### Calculated distance to the site's neighbours, change in volume per atom and substitution energy across gallium-doped crystals

Using UPET 0.3.1 with PET-MAD-S 1.6, we calculated the distance to the site's neighbours, change in volume per atom and substitution energy of 11 gallium-doped crystals, and the results are collected in the table.

| crystal | crystal structure | defect | mean distance to neighbours (Å) | change in volume (%) | substitution energy (eV) |
|---|---|---|---|---|---|
| Li2Sn5 | P4/mbm | Ga-doped, cell of 28 atoms | 3.15 | 1.0 | 1.3 |
| HfBe2 | P6/mmm | Ga-doped, cell of 36 atoms | 2.25 | 1.0 | −1.0 |
| CaSiGe | R3m | Ga-doped, cell of 36 atoms | 2.55 | 0.7 | 0.0 |
| Ni3IrSi4 | Pm | Ga-doped, cell of 32 atoms | 2.51 | 0.6 | 0.3 |
| Zn5Te3Se2 | R3m | Ga-doped, cell of 30 atoms | 2.63 | 0.6 | 0.6 |
| MgZnO2 | C2/m | Ga-doped, cell of 36 atoms | 2.04 | 0.4 | 0.5 |
| ZnHgSe2 | P3m1 | Ga-doped, cell of 32 atoms | 2.48 | 0.4 | 0.5 |
| SiGe | Pmma | Ga-doped, cell of 32 atoms | 2.40 | 0.1 | 0.0 |
| In | I4/mmm | Ga-doped, cell of 32 atoms | 3.28 | −0.8 | 0.3 |
| GeSn3O8 | Pmmm | Ga-doped, cell of 24 atoms | 2.01 | −1.7 | 1.6 |
| Cu2HgSnS4 | I-42m | Ga-doped, cell of 32 atoms | 2.30 | −1.7 | −1.0 |

No clear relation between substitution energy and distance to the site's neighbours appears in this table. Each defect is neutral, and its energy assumes atoms exchanged with the pure elements.